Minimum direct gap, mean nearest-neighbour distance and density for a set of crystals that contain oxygen

This table lists the minimum direct gap, mean nearest-neighbour distance and density of 12 crystals that contain oxygen. All values were calculated with r2SCAN in VASP 6.6.1.

\begin{tabular}{lrrrr}
\hline
crystal & structure & minimum direct gap (eV) & mean nearest-neighbour distance (Å) & density (g/cm³) \\
\hline
Nb2VSbO10 & Pm & 1.4 & 1.8614 & 4.678 \\
RbLiSO & P3m1 & 1.1 & 2.1155 & 2.557 \\
MgZn3O4 & Cc & 1.8 & 1.9679 & 4.981 \\
ZrHf2TiO8 & P2/m & 2.8 & 2.0330 & 7.182 \\
BaSrHfTiO6 & F-43m & 2.9 & 2.1635 & 6.853 \\
HfO2 & P2\_1/c & 4.7 & 2.0658 & 10.240 \\
BaCu2O2 & I4\_1/amd & 1.7 & 1.9921 & 5.970 \\
ZrO2 & rutile & 4.1 & 2.1056 & 5.294 \\
MgTa2O6 & Cmmm & 3.0 & 1.9506 & 7.742 \\
LaLuAl2O6 & R32 & 5.4 & 1.9801 & 7.378 \\
InAsO4 & P3\_121 & 3.2 & 1.7555 & 4.713 \\
LiTaO3 & R3c & 4.3 & 1.9417 & 7.422 \\
\hline
\end{tabular}

HfO2 has the highest density in the table, at 10.240 g/cm³. The lowest density belongs to RbLiSO, at 2.557 g/cm³. Across the table, a larger minimum direct gap tends to go with a higher density. Compare ZrO2 with ZrHf2TiO8. Although ZrO2 has the larger minimum direct gap (4.1 eV, against 2.8 eV), its density of 5.294 g/cm³ is lower than the 7.182 g/cm³ of ZrHf2TiO8. Of the crystals in the table, 3 contain hafnium. Their density averages 8.092 g/cm³, while the other crystals average 5.637 g/cm³.